Below are 18 point defects in crystals that contain oxygen with their maximum gap near the Fermi level and substitution energy. The values come from calculations with PBEsol, run in ABINIT 10.8.3.

| crystal | crystal structure | defect | max. gap near the Fermi level (eV) | substitution energy (eV) |
|---|---|---|---|---|
| TiSnO4 | Cmmm | Zr-doped, cell of 24 atoms | 1.8 | −0.9 |
| AlGaO3 | R32 | Sn-doped, cell of 40 atoms | 3.2 | 3.3 |
| Cs3AlO3 | P2_1/c | P-doped, cell of 28 atoms | 1.5 | 5.0 |
| Ga2O3 | R-3c | Sn-doped, cell of 40 atoms | 2.2 | 2.3 |
| Zn2SiO4 | I-42d | Sb-doped, cell of 28 atoms | 1.5 | 6.2 |
| Li2SiO3 | Cmc2_1 | Ge-doped, cell of 36 atoms | 4.7 | 3.6 |
| SiCO4 | C222_1 | B-doped, cell of 24 atoms | 6.3 | −1.8 |
| Al2O3 | R-3c | Pb-doped, cell of 40 atoms | 2.9 | 8.5 |
| Ba2ZrO4 | I4/mmm | Sb-doped, cell of 35 atoms | 2.5 | 7.0 |
| GaIn3O6 | R3 | Ge-doped, cell of 40 atoms | 1.1 | 1.1 |
| TiO2 | P4_2/mnm | Ga-doped, +1.2% biaxial strain in the (001) plane, cell of 24 atoms | 1.9 | 5.6 |
| WSnO5 | Pmc2_1 | Nb-doped, cell of 28 atoms | 0.6 | −4.7 |
| AlInCdO4 | R3m | Ge-doped, cell of 28 atoms | 0.8 | 3.8 |
| InGaZnO4 | R3m | Cd-doped, cell of 28 atoms | 0.9 | 3.9 |
| HfSiO4 | I4_1/amd | Nb-doped, cell of 36 atoms | 3.4 | 4.1 |
| SrCrO4 | P2_1/c | Y-doped, cell of 24 atoms | 2.6 | −0.7 |
| TaNbO5 | Pmc2_1 | F-doped, cell of 28 atoms | 2.0 | −0.1 |
| SiO2 | P6_322 | Sn-doped, cell of 36 atoms | 4.0 | 4.9 |

Knowing the maximum gap near the Fermi level of a crystal here says little about its substitution energy. At 8.5 eV, the substitution energy of Pb-doped Al2O3 is the highest here. The substitution energy of Nb-doped WSnO5, −4.7 eV, is the lowest.

All defects here are neutral. The energies refer to exchange of atoms with the pure elements.